Crystals of space group P2_1/m, calculated formation energy, volume per atom and density

The table lists the formation energy, volume per atom and density of 8 crystals of space group P2_1/m, calculated with HSE06 in the unnamed code.

```
crystal	formation energy (eV/atom)	volume per atom (Å³)	density (g/cm³)
ZrRuSi	-1.038	15.946	7.65
TiPd	-0.602	15.360	8.34
Sr2ZnBiP	-0.937	31.322	5.10
AlAg	-0.041	17.069	6.56
AlAu	-0.412	17.035	10.91
SrAgBiSe3	-0.938	27.557	6.44
Ba2ZnAsN	-0.822	26.192	5.44
TiPt	-1.050	15.329	13.16
```

Volume per atom: maximum 31.322 Å³ (Sr2ZnBiP), minimum 15.329 Å³ (TiPt). In most cases, the crystal with the higher density has the smaller volume per atom.

Counterexample: AlAu and ZrRuSi. Density: 10.91 g/cm³ and 7.65 g/cm³. Volume per atom: 17.035 Å³ and 15.946 Å³. So AlAu has the higher density and yet the larger volume per atom. AlAu has the larger volume per atom but is still the denser of the two. The reason is that its atoms are heavier on average: 111.98 u against 73.46 u for ZrRuSi. Density is the mean atomic mass divided by the volume per atom, so the heavier atoms outweigh the larger volume.